# Table of Young's modulus, minimum optical phonon frequency and mean nearest-neighbour distance for crystals of space group Cm

The table lists the calculated Young's modulus, minimum optical phonon frequency and mean nearest-neighbour distance of 14 crystals of space group Cm, obtained with PET-MAD-S 1.6 in UPET.

| crystal | Young's modulus (GPa) | min. optical phonon at Γ (cm⁻¹) | mean nearest-neighbour distance (Å) |
|---|---|---|---|
| NbW2SiGe5 | 324.7 | 141 | 2.68 |
| YSc4Al2InN8 | 134.1 | 109 | 2.01 |
| Sc4AsN3 | 69.5 | 100 | 2.16 |
| Li4Cu3Au3Ge2 | 81.2 | 18 | 2.60 |
| Si4SnC5 | 370.6 | 157 | 1.91 |
| Si7Pb9 | 53.1 | 26 | 2.65 |
| Cd4TeS3 | 39.7 | 30 | 2.58 |
| InB5N6 | 414.5 | 151 | 1.53 |
| YGaIn4N6 | 141.3 | 97 | 2.08 |
| Cd6Te3SeS2 | 35.3 | 27 | 2.65 |
| ScAl4InN6 | 244.7 | 166 | 1.93 |
| AlGa2AsP2 | 113.1 | 92 | 2.38 |
| NbW3Si6Ge2 | 368.7 | 111 | 2.61 |
| W2MoN3 | 330.2 | 118 | 2.16 |

Of the crystals listed, InB5N6 has the highest Young's modulus (414.5 GPa) and Cd6Te3SeS2 the lowest Young's modulus (35.3 GPa). The Young's modulus broadly follows the minimum optical phonon frequency: crystals whose minimum optical phonon frequency is higher mostly have a higher Young's modulus.

Although the minimum optical phonon frequency of Cd4TeS3 is higher than that of Li4Cu3Au3Ge2 (30 cm⁻¹ against 18 cm⁻¹), its Young's modulus is lower (39.7 GPa against 81.2 GPa). The minimum optical phonon frequency of YSc4Al2InN8 (109 cm⁻¹) is close to that of NbW3Si6Ge2 (111 cm⁻¹), while the Young's modulus is 134.1 GPa and 368.7 GPa respectively.